### Calculated band gaps for crystals of space group Pm

For 10 crystals of space group Pm I calculated the band gaps with BLYP, using Quantum ESPRESSO, and collected the results in the table below. Before these calculations, the structures had been relaxed with a different method, PBE. The mean atomic mass isn't a calculated result. It follows directly from the chemical formula.

```
crystal    band gap (eV)  mean atomic mass (u)
WSi2GeO8            0.00                 36.72
Si5SnC6             1.19                 27.60
ZrWSi2O8            0.00                 38.27
HfWSi2O8            0.00                 45.54
Ta3SbO10            1.04                 58.90
ZrAsPS6             1.17                 43.28
WSi2PbO8            0.53                 47.93
TaSi5C6             0.00                 32.79
Lu2SiGeO7           4.07                 51.15
Ag2PdSn             0.00                110.22
```

Averaged over the 4 crystals that contain tungsten, the band gap comes to 0.13 eV, compared with 1.25 eV for the remaining ones. For these crystals, knowing the mean atomic mass doesn't tell you much about the band gap.